Calculated band gap, maximum atomic spin moment and volume per atom for crystals of space group R3

Calculated with PBEsol in VASP: band gap, maximum atomic spin moment and volume per atom for 9 crystals of space group R3. The mean atomic mass is fixed by the formula and is not a result of the runs.

```json
[
  {"crystal": "V3MoO6", "band gap (eV)": 0.000, "mean atomic mass (u)": 34.48, "max. spin moment of an atom (μB)": 1.224, "volume per atom (Å³)": 9.675},
  {"crystal": "CrSnBi2O6", "band gap (eV)": 0.000, "mean atomic mass (u)": 68.47, "max. spin moment of an atom (μB)": 2.861, "volume per atom (Å³)": 13.079},
  {"crystal": "V2MnGaO6", "band gap (eV)": 0.000, "mean atomic mass (u)": 32.25, "max. spin moment of an atom (μB)": 4.106, "volume per atom (Å³)": 9.937},
  {"crystal": "Mn3MoGe4", "band gap (eV)": 0.000, "mean atomic mass (u)": 68.91, "max. spin moment of an atom (μB)": 2.093, "volume per atom (Å³)": 13.596},
  {"crystal": "Fe3RuSn4", "band gap (eV)": 0.000, "mean atomic mass (u)": 92.93, "max. spin moment of an atom (μB)": 1.668, "volume per atom (Å³)": 16.004},
  {"crystal": "Co3RuSi3Ge", "band gap (eV)": 0.000, "mean atomic mass (u)": 54.34, "max. spin moment of an atom (μB)": 0.273, "volume per atom (Å³)": 11.554},
  {"crystal": "Sc2TiSbO6", "band gap (eV)": 0.175, "mean atomic mass (u)": 35.55, "max. spin moment of an atom (μB)": 0.263, "volume per atom (Å³)": 12.133},
  {"crystal": "ScTiAlBiO6", "band gap (eV)": 0.000, "mean atomic mass (u)": 42.48, "max. spin moment of an atom (μB)": 0.193, "volume per atom (Å³)": 11.338},
  {"crystal": "FeRuSb2O6", "band gap (eV)": 0.000, "mean atomic mass (u)": 49.64, "max. spin moment of an atom (μB)": 3.570, "volume per atom (Å³)": 12.081}
]
```

Crystals with a larger volume per atom mostly have a higher mean atomic mass, with some exceptions. Sc2TiSbO6 and Co3RuSi3Ge go against this: Sc2TiSbO6 has the larger volume per atom (12.133 Å³ against 11.554 Å³) but the lower mean atomic mass (35.55 u against 54.34 u). Of all entries, Fe3RuSn4 has the largest volume per atom, 16.004 Å³, and V3MoO6 the smallest volume per atom, 9.675 Å³. The 6 crystals that contain oxygen have a mean volume per atom of 11.374 Å³, the rest 13.718 Å³.